This table holds product of resistivity and mean free path, minimum optical phonon frequency and Drude plasma energy for 6 crystals that contain indium. The values come from PBEsol calculations run in VASP.

| crystal | structure | resistivity × mean free path (×10⁻¹⁶ Ω m²) | min. optical phonon at Γ (cm⁻¹) | Drude plasma energy (eV) |
|---|---|---|---|---|
| In4AgAu | P4/mmm | 10.93 | 53.85 | 7.5 |
| Sc3In | Cu3Au type | 11.52 | 143.91 | 3.2 |
| InPt2Ir | P4/mmm | 8.36 | 100.60 | 5.8 |
| InAuPd2 | P3m1 | 10.82 | 49.48 | 5.5 |
| InAuPdSb | P3m1 | 13.25 | 75.56 | 5.9 |
| In4Pt | Im-3m | 9.04 | −37.15 | 7.6 |

There is a tendency for the minimum optical phonon frequency to be lower in crystals whose Drude plasma energy is higher. InAuPdSb and InAuPd2 go against this. The Drude plasma energy is 5.9 eV for InAuPdSb and 5.5 eV for InAuPd2, while the minimum optical phonon frequency is 75.56 cm⁻¹ for InAuPdSb and 49.48 cm⁻¹ for InAuPd2, so InAuPdSb has the higher minimum optical phonon frequency despite its higher Drude plasma energy.

Negative values in the phonon table should be read as imaginary frequencies. If one appears, the structure as set up here is not stable.